## Calculated values of densities of states near the Fermi level for crystals of four elements

For 7 crystals of four elements, we calculated the densities of states near the Fermi level with MS2, using VASP. The results are given below. The crystal structures had been relaxed with r2SCAN+D3(BJ) before these calculations. Unlike the other columns, the mean atomic mass is derived from the formula rather than calculated.

```
crystal    structure  mean atomic mass (u)  DOS within 0.2 eV of the Fermi level (states/eV per atom)
WSnTeS3         P3m1                  87.7                                                        0.5
HfTaSnTe6       P3m1                 138.2                                                        0.5
HfTaSnS6        P3m1                  74.5                                                        0.3
TiWTeS3         P3m1                  75.9                                                        0.4
HfTaSnSe6       P3m1                 105.8                                                        0.3
ZnCuSn2O4       P4mm                  53.8                                                        0.2
Hg2GeSnO5       P3m1                  74.7                                                        0.1
```

Where the mean atomic mass is higher, the density of states near the Fermi level is usually higher too. HfTaSnSe6 departs from this trend. Its mean atomic mass is higher than that of TiWTeS3 (105.8 u against 75.9 u), yet its density of states near the Fermi level is lower (0.3 states/eV per atom against 0.4 states/eV per atom). The mean density of states near the Fermi level is 0.5 states/eV per atom among the 3 crystals that contain tellurium and 0.2 states/eV per atom among the rest.